### Results for fluorine interstitials: defect formation energy and maximum shift of a host atom

Calculations with PET-MAD-S 1.6 in UPET 0.3.1 were carried out for 10 fluorine interstitials, and the resulting defect formation energy and maximum shift of a host atom are collected below.

```
crystal  crystal structure                            defect  defect formation energy (eV)  max. shift of a host atom (Å)
Ge2Sn                 P3m1  F interstitial, cell of 25 atoms                          -2.2                          0.062
TaC            zinc blende  F interstitial, cell of 33 atoms                          -1.6                          0.077
Si2GeC                P3m1  F interstitial, cell of 37 atoms                          -2.3                          0.080
Ga4P3N               P-43m  F interstitial, cell of 33 atoms                          -1.8                          0.111
HgCdSe2              P-4m2  F interstitial, cell of 33 atoms                          -2.1                          0.304
Si3Ge                  R3m  F interstitial, cell of 33 atoms                          -1.9                          0.307
Mg2TeS               P-4m2  F interstitial, cell of 33 atoms                          -4.6                          0.333
LiPtF6                 R-3  F interstitial, cell of 33 atoms                           1.5                          0.376
WSi2                P6_222  F interstitial, cell of 28 atoms                           2.7                          0.506
Si3Sn                 Cmcm  F interstitial, cell of 33 atoms                          -2.3                          0.790
```

The defect formation energy and the maximum shift of a host atom do not appear to be related in any clear way here. Defect energies are given for neutral defects, with atoms exchanged with the pure elements.